Results for crystals that contain gallium: band gaps

Here the calculated band gaps are shown for 8 crystals that contain gallium. The values come from PBE calculations carried out in CP2K. The crystal structures used here were relaxed beforehand with r2SCAN. The mean atomic mass is taken from the formula of each crystal and does not come from the calculations.

```
crystal             band gap (eV)  mean atomic mass (u)
Nb3Ga (Cu3Au type)          0.000                    87
GaTlSe2 (I4/mcm)            0.426                   108
Sc3Al2GaN6 (Cm)             2.781                    29
Ga5In3N8 (P3m1)             0.431                    50
GaAgSe2 (I-42d)             0.352                    84
GaB5Sb5As (Cm)              0.000                    67
ScGa3O6 (R3)                3.401                    35
AgGaS2 (I-42d)              1.084                    60
```

The band gap mostly runs against the mean atomic mass, so that a higher mean atomic mass tends to come with a smaller band gap. This does not hold for GaTlSe2 and GaB5Sb5As. Although GaTlSe2 has the higher mean atomic mass of the two (108 u against 67 u), its band gap is larger, at 0.426 eV against 0.000 eV.

The band gaps obtained with PBE usually fall below those found in measurements.